Minimum direct gap and effective electron mass of crystals that contain nitrogen

The minimum direct gap and effective electron mass shown here were calculated for 11 crystals that contain nitrogen with SIESTA 5.4.2 at the LDA level. The calculations start from structures that had already been relaxed with rev-vdW-DF2. Unlike the other values, the mean atomic mass comes directly from the formula.

```
crystal	mean atomic mass (u)	minimum direct gap (eV)	electron mass (mₑ)
B5SbN6 (Cm)	21.7	3.2	1.054
GaB5P3N3 (P-6m2)	21.6	0.6	0.324
AlB3P2N2 (P3m1)	18.7	0.6	0.323
AlB3As2N2 (Pmm2)	29.7	1.0	0.464
AlB5P3N3 (P-6m2)	18.0	0.6	0.325
GaB3P2N2 (P3m1)	24.0	0.6	0.330
AlGaB2N4 (Pmm2)	21.8	2.7	0.500
InB5N6 (Cm)	21.1	2.8	0.693
AlB3AsN3 (Imm2)	22.0	2.0	0.562
InB7N8 (Cmm2)	18.9	2.7	0.716
AlB3PN3 (Imm2)	16.6	2.0	0.538
```

B5SbN6 has the largest effective electron mass in the table (1.054 mₑ), and AlB3P2N2 has the smallest effective electron mass (0.323 mₑ). For most crystals, the larger the minimum direct gap, the larger the effective electron mass. The trend does not always hold. AlGaB2N4 has a larger minimum direct gap than AlB3AsN3 (2.7 eV against 2.0 eV), yet its effective electron mass is smaller: 0.500 mₑ compared with 0.562 mₑ.